Table of minimum direct gap, ionisation energy and electron affinity for films with (010) faces

This update covers 8 films with (010) faces, with the minimum direct gap, ionisation energy and electron affinity of each calculated with PBEsol+D3(BJ) in SIESTA 5.4.2. Before these calculations, we relaxed all structures with PBE.

| crystal | crystal structure | film | minimum direct gap (eV) | ionisation energy (eV) | electron affinity (eV) |
|---|---|---|---|---|---|
| MgBe3O4(010) | Cm | 7.1 Å | 4.27 | 5.91 | 1.641 |
| Mg2ZnO3(010) | Immm | 4.3 Å | 2.50 | 4.98 | 2.479 |
| Al3GaAs3P(010) | Cm | 4.0 Å | 2.08 | 5.59 | 3.644 |
| Zn3HgS4(010) | Cm | 7.9 Å | 2.19 | 5.94 | 3.748 |
| Ga3Sb2As(010) | Imm2 | 12.9 Å | 0.39 | 4.50 | 4.129 |
| GaIn2SbAs2(010) | Imm2 | 6.5 Å | 0.72 | 4.49 | 4.167 |
| GaIn3N4(010) | Cm | 5.2 Å | 0.43 | 5.17 | 4.735 |
| SiGeO4(010) | Cmmm | 12.4 Å | 1.94 | 7.85 | 5.910 |

On the whole, the electron affinity goes down as the minimum direct gap goes up, although some crystals may not fit the trend. A case that breaks the pattern is SiGeO4(010) next to Ga3Sb2As(010). Its minimum direct gap is larger, 1.94 eV compared with 0.39 eV, and still its electron affinity is larger, 5.910 eV compared with 4.129 eV. The electron affinity ranges from 1.641 eV for MgBe3O4(010) up to 5.910 eV for SiGeO4(010).